Screening crystals that contain strontium by mean nearest-neighbour distance, maximum zone-centre phonon frequency without LO shift and formation energy

The table below lists the mean nearest-neighbour distance, maximum zone-centre phonon frequency without LO shift and formation energy of 11 crystals that contain strontium, calculated with SevenNet-0 in SevenNet 0.13.0.

```
crystal     structure  mean nearest-neighbour distance (Å)  max. phonon at Γ, no LO shift (cm⁻¹)  formation energy (eV/atom)
KSrSiO3F        P-6m2                               1.9838                                1079.8                       -2.68
SrRuO3         P4/mbm                               2.1230                                 520.6                       -1.79
Sr2TaSbO6        I4/m                               2.1571                                 719.1                       -2.54
SrLa2SnO6      P2_1/c                               2.1960                                 587.5                       -2.74
Sr2HfPbO6       Fm-3m                               2.2505                                 787.9                       -2.52
SrAgOF         P4/nmm                               2.4954                                 365.4                       -1.99
SrCaCo8Sn4       I422                               2.5546                                 225.9                       -0.12
SrSi2          P4_132                               2.6923                                 323.4                       -0.38
Sr2Ca2Sb2O       Imm2                               2.7836                                 297.2                       -1.60
SrCd2Sb2        P-3m1                               3.0245                                 122.5                       -0.52
SrCaCr2Bi4       P4mm                               3.1267                                 138.9                       -0.21
```

On the whole, the higher the maximum zone-centre phonon frequency without LO shift, the lower the formation energy. Compare Sr2HfPbO6 and SrLa2SnO6. The maximum zone-centre phonon frequency without LO shift of Sr2HfPbO6 (787.9 cm⁻¹) is higher than that of SrLa2SnO6 (587.5 cm⁻¹), but the formation energy of Sr2HfPbO6 (-2.52 eV/atom) is higher than that of SrLa2SnO6 (-2.74 eV/atom). Likewise, SrCaCo8Sn4 has a higher maximum zone-centre phonon frequency without LO shift than SrCd2Sb2 (225.9 cm⁻¹ and 122.5 cm⁻¹), and yet the formation energy is higher for SrCaCo8Sn4, with -0.12 eV/atom as opposed to -0.52 eV/atom for SrCd2Sb2. The formation energy ranges from -2.74 eV/atom for SrLa2SnO6 to -0.12 eV/atom for SrCaCo8Sn4. Mean formation energy: -2.27 eV/atom for the 7 crystals that contain oxygen, -0.31 eV/atom for all others.